**Films with (100) faces: minimum direct gap and mean nearest-neighbour distance**

For 15 films with (100) faces, the minimum direct gap and mean nearest-neighbour distance were calculated with PBE in the unnamed code and collected in the table below.

| crystal | crystal structure | film | minimum direct gap (eV) | mean nearest-neighbour distance (Å) |
|---|---|---|---|---|
| LaAgSO(100) | P4/nmm | 16.4 Å | 1.1 | 2.47 |
| AlGa4P5(100) | Imm2 | 7.8 Å | 1.4 | 2.35 |
| Ga3As2P(100) | I-4m2 | 4.0 Å | 1.5 | 2.37 |
| Li3PSe2S2(100) | P-42_1m | 15.4 Å | 1.9 | 2.27 |
| LiLaTiO4(100) | P4/nmm | 5.6 Å | 2.1 | 2.00 |
| SrCaTi2O6(100) | I-42m | 8.2 Å | 2.4 | 2.00 |
| HfTiO4(100) | C2/m | 15.4 Å | 2.5 | 1.95 |
| SnSiO4(100) | I-4 | 5.3 Å | 2.6 | 1.71 |
| ScPO4(100) | I-4 | 11.4 Å | 2.8 | 1.61 |
| ZrO2(100) | P4_2/nmc | 9.1 Å | 3.1 | 2.06 |
| CdSO4(100) | Pmn2_1 | 16.4 Å | 3.1 | 1.62 |
| Li3AgBrCl3(100) | I4mm | 7.8 Å | 3.3 | 2.47 |
| Al2O3(100) | C2/m | 11.6 Å | 4.4 | 1.80 |
| SiO2(100) | rutile | 8.5 Å | 4.6 | 1.74 |
| SrClF(100) | P4/nmm | 10.4 Å | 5.2 | 2.63 |

The largest mean nearest-neighbour distance in the table belonged to SrClF(100) (2.63 Å), the smallest to ScPO4(100) (1.61 Å). Across these crystals, the minimum direct gap and the mean nearest-neighbour distance varied without any clear relation to each other.